## Exercise: mean nearest-neighbour distance, formation energy and band gap for a set of crystals that contain lithium

For this exercise, the mean nearest-neighbour distance, formation energy and band gap of 12 crystals that contain lithium were calculated with PBE, using VASP 6.6.1, and collected in the table below.

| crystal | mean nearest-neighbour distance (Å) | formation energy (eV/atom) | band gap (eV) |
|---|---|---|---|
| CaLi2SiO4 (I-42m) | 1.828 | -2.71 | 5.253 |
| LiAlO2 (Cmmm) | 1.823 | -2.69 | 4.062 |
| Li4TaSbO6 (C2) | 2.071 | -2.10 | 3.077 |
| SrLiB3S6 (Cc) | 1.980 | -0.91 | 2.889 |
| Li3PSeS3 (Ama2) | 2.234 | -0.89 | 2.427 |
| Li4GeS4 (Cmcm) | 2.317 | -1.05 | 2.058 |
| NaLiAg8Cl10 (P-1) | 2.734 | -0.72 | 1.385 |
| LiScCoH5 (P4/nmm) | 1.720 | -0.39 | 0.197 |
| LiS (P-62m) | 2.368 | -0.92 | 0.154 |
| Li2MgPb (P6_3/mmc) | 2.864 | -0.24 | 0.000 |
| LiCd5Ag6Sn4 (Fmm2) | 2.957 | -0.02 | 0.000 |
| Li2MgSn (Heusler) | 2.893 | -0.34 | 0.000 |

At one end of the range stood LiCd5Ag6Sn4, with a mean nearest-neighbour distance of 2.957 Å, the largest mean nearest-neighbour distance in the table. At the other end stood LiScCoH5, with 1.720 Å. Crystals with a larger mean nearest-neighbour distance mostly had a smaller band gap, though the tendency was not strict. One exception was Li4TaSbO6. Its mean nearest-neighbour distance of 2.071 Å was larger than the 1.720 Å of LiScCoH5, but its band gap of 3.077 eV was larger than the 0.197 eV of LiScCoH5.

The band gaps here came from PBE, which usually gives values below those measured.